Calculations with r2SCAN in VASP supplied the net spin moment per atom and Fermi velocity shown below for 21 crystals of two elements. Structural relaxation had been carried out earlier with PBEsol.

\begin{tabular}{lrr}
\hline
crystal & net moment per atom (μB) & mean Fermi velocity (×10⁵ m/s) \\
\hline
CoAg2 (fluorite) & 0.689 & 9.55 \\
CoAu3 (Cu3Au type) & 0.506 & 7.56 \\
TaMn (Cmmm) & 0.492 & 4.84 \\
CoRu2 (Fmmm) & 1.252 & 4.68 \\
FeCo2 (CdI2 type) & 2.072 & 4.30 \\
FePt (WC type) & 1.625 & 3.94 \\
FePt (I4\_1/amd) & 1.764 & 3.70 \\
Fe2Pd (I4/mmm) & 2.057 & 3.67 \\
Fe2Co (I4/mmm) & 2.327 & 3.56 \\
CoNi (CsCl type) & 1.285 & 3.55 \\
NiPt (P-3m1) & 0.590 & 3.47 \\
MnB (Cmcm) & 1.006 & 3.46 \\
Ni2Pt (CdI2 type) & 0.603 & 3.40 \\
NiCu (P4/nmm) & 0.293 & 3.39 \\
Fe3Pt (P4/mmm) & 2.283 & 3.27 \\
AlFe (CsCl type) & 0.381 & 3.21 \\
CrNi3 (P-6m2) & 0.431 & 2.84 \\
AlRu3 (Fm-3m) & 0.617 & 2.62 \\
Ce3Ga (Cu3Au type) & 0.819 & 2.01 \\
EuSe (rock salt) & 3.497 & 1.67 \\
SmCd (CsCl type) & 2.958 & 1.00 \\
\hline
\end{tabular}

At one end of the range stands CoAg2, with a Fermi velocity of 9.55 ×10⁵ m/s. At the other stands SmCd, with 1.00 ×10⁵ m/s. Sorting the crystals by net spin moment per atom leaves the Fermi velocity without any clear pattern. Averaged over the 6 crystals that contain cobalt, the Fermi velocity is 5.53 ×10⁵ m/s. The remaining crystals average 3.10 ×10⁵ m/s.